# Table of maximum atomic spin moment and mean nearest-neighbour distance for films with (001) faces

The table lists the maximum atomic spin moment and mean nearest-neighbour distance of 15 films with (001) faces. All values were calculated with PBEsol in Quantum ESPRESSO 7.5.

| crystal | crystal structure | film | max. spin moment of an atom (μB) | mean nearest-neighbour distance (Å) |
|---|---|---|---|---|
| MnAl2ReSn2(001) | P-4m2 | 18.3 Å | 2.7 | 2.642 |
| NiPd3(001) | C2/c | 8.8 Å | 1.0 | 2.588 |
| Co2Rh(001) | Immm | 15.4 Å | 1.9 | 2.480 |
| MnFe2Ni3(001) | P2/m | 12.2 Å | 2.9 | 2.436 |
| Co2PtSi(001) | – | 9 Å, Si at the surface | 1.3 | 2.434 |
| Co(001) | fcc | 12.1 Å | 1.9 | 2.424 |
| Co2Cu3(001) | Immm | 18.4 Å | 1.7 | 2.411 |
| MnAs(001) | Pnma | 6.0 Å | 2.8 | 2.379 |
| MnGe(001) | P2_13 | 4.7 Å | 2.7 | 2.377 |
| MnFe2Co2(001) | C2/m | 8.9 Å | 2.7 | 2.367 |
| MnS2(001) | Fd-3m | 9.3 Å | 2.5 | 2.243 |
| YCrO3(001) | Pnma | 10.4 Å | 2.2 | 1.996 |
| VF2(001) | rutile | 4.9 Å | 2.2 | 1.987 |
| NiWO4(001) | P2/c | 7.4 Å | 1.5 | 1.841 |
| VO2(001) | P4_2/mnm | 7.0 Å | 0.7 | 1.820 |

No clear trend links the maximum atomic spin moments to the mean nearest-neighbour distances in these data. Taken as a group, the 6 crystals that contain manganese have a mean maximum atomic spin moment of 2.7 μB. The remaining crystals have a mean of 1.6 μB. MnFe2Ni3(001) and Co2PtSi(001) have nearly the same mean nearest-neighbour distance, 2.436 Å and 2.434 Å, but clearly different maximum atomic spin moments: 2.9 μB and 1.3 μB.